## Crystals that contain barium compared by formation energy, band gap and maximum zone-centre phonon frequency without LO shift

For 8 crystals that contain barium, the formation energy, band gap and maximum zone-centre phonon frequency without LO shift were calculated with vdW-DF-C09 in SIESTA 5.4.2, and the results are collected below.

\begin{tabular}{lrrr}
\hline
crystal & formation energy (eV/atom) & band gap (eV) & max. phonon at Γ, no LO shift (cm⁻¹) \\
\hline
Ba3Al2In2 (Immm) & -0.387 & 0.00 & 295 \\
BaPd2Sb2 (P4/mmm) & -0.676 & 0.00 & 191 \\
Ba3Al2Pb2 (Immm) & -0.537 & 0.00 & 373 \\
Ba2TaAlO6 (Fm-3m) & -3.500 & 3.57 & 781 \\
Ba2TiSnO6 (Fm-3m) & -2.997 & 2.66 & 759 \\
BaSnO2 (P4/nmm) & -1.948 & 1.73 & 399 \\
Ba2TaRuO6 (Fm-3m) & -2.946 & 0.00 & 788 \\
BaPd2Bi2 (P4/mmm) & -0.489 & 0.00 & 172 \\
\hline
\end{tabular}

- Of the crystals in the table, Ba2TaRuO6 has the highest maximum zone-centre phonon frequency without LO shift, at 788 cm⁻¹, while BaPd2Bi2 has the lowest, at 172 cm⁻¹.
- On the whole, the formation energy is lower where the maximum zone-centre phonon frequency without LO shift is higher, although the rule is not strict.
- Not every pair fits, however. Compared with BaPd2Sb2, Ba3Al2In2 has the higher maximum zone-centre phonon frequency without LO shift, 295 cm⁻¹ against 191 cm⁻¹, and still its formation energy of -0.387 eV/atom is higher than the -0.676 eV/atom of BaPd2Sb2.
- Averaged over the 4 crystals that contain oxygen, the maximum zone-centre phonon frequency without LO shift comes to 682 cm⁻¹. For the remaining crystals the mean is 258 cm⁻¹.

These results say nothing about whether every crystal listed can be synthesised, and some are known only as computed structures.